Results for crystals of four elements: effective electron mass and effective hole mass

The table gives effective electron mass and effective hole mass for 9 crystals of four elements, calculated with SCAN in VASP. Before these calculations, each structure was relaxed using r2SCAN. Unlike the other columns, mean atomic mass follows from the formula alone.

\begin{tabular}{lrrrr}
\hline
crystal & structure & electron mass (mₑ) & mean atomic mass (u) & hole mass (mₑ) \\
\hline
Ge3Sb2Te3Se3 & Cm & 0.18 & 98 & 0.2 \\
Al2In4SbAs5 & Cm & 0.04 & 84 & 0.1 \\
Ca8Bi3AsO2 & Amm2 & 0.24 & 75 & 0.2 \\
ZnCdSeS & P3m1 & 0.13 & 72 & 0.3 \\
HgSnH2O4 & Pmc2\_1 & 0.24 & 48 & 2.3 \\
HfSiGe2O8 & C2/m & 0.36 & 40 & 1.6 \\
Zn3AlInO6 & R3m & 0.22 & 39 & 0.9 \\
SiSbAsO7 & P6\_3 & 0.49 & 34 & 2.7 \\
Si3Ge2SnN8 & Pm & 0.36 & 33 & 1.4 \\
\hline
\end{tabular}

The effective hole mass ranges from 0.1 mₑ for Al2In4SbAs5 to 2.7 mₑ for SiSbAsO7. Crystals with a larger effective hole mass mostly have a larger effective electron mass as well. One exception: HgSnH2O4 has a larger effective hole mass than Si3Ge2SnN8, 2.3 mₑ against 1.4 mₑ, but a smaller effective electron mass, 0.24 mₑ against 0.36 mₑ. The 3 crystals that contain silicon have a mean effective hole mass of 1.9 mₑ. The others average 0.7 mₑ. These calculations say nothing about whether each crystal can be made. Some have only ever existed on paper.